Density of states near the Fermi level and Fermi velocity, crystals of two elements

Calculated with PW91 in SIESTA: density of states near the Fermi level and Fermi velocity for 11 crystals of two elements. Structures were relaxed beforehand with PBEsol. The mean atomic mass column comes from the formula, not from the calculations.

| crystal | mean atomic mass (u) | DOS within 0.2 eV of the Fermi level (states/eV per atom) | mean Fermi velocity (×10⁵ m/s) |
|---|---|---|---|
| CuIr (CsCl type) | 128 | 1.751 | 3.1 |
| HfCr (WC type) | 115 | 0.920 | 3.3 |
| Ni3Pt (Cmmm) | 93 | 1.559 | 2.5 |
| YCu (CsCl type) | 76 | 0.565 | 6.0 |
| Co3Ag (Pmmm) | 71 | 1.087 | 2.8 |
| GaNi3 (Cu3Au type) | 61 | 0.861 | 2.5 |
| FeNi (P4/mmm) | 57 | 0.583 | 4.9 |
| Fe3Co (P4/mmm) | 57 | 0.521 | 3.9 |
| VNi2 (Immm) | 56 | 0.844 | 3.5 |
| MnFe3 (P2/m) | 56 | 0.977 | 2.7 |
| TiSi2 (fluorite) | 35 | 1.079 | 3.6 |

On the whole, Fermi velocity runs against density of states near the Fermi level: the higher the density of states near the Fermi level, the lower the Fermi velocity, with exceptions. One exception: the density of states near the Fermi level of CuIr is higher than that of GaNi3, 1.751 states/eV per atom against 0.861 states/eV per atom, yet its Fermi velocity, 3.1 ×10⁵ m/s, is higher than 2.5 ×10⁵ m/s. Density of states near the Fermi level spans from 0.521 states/eV per atom for Fe3Co to 1.751 states/eV per atom for CuIr.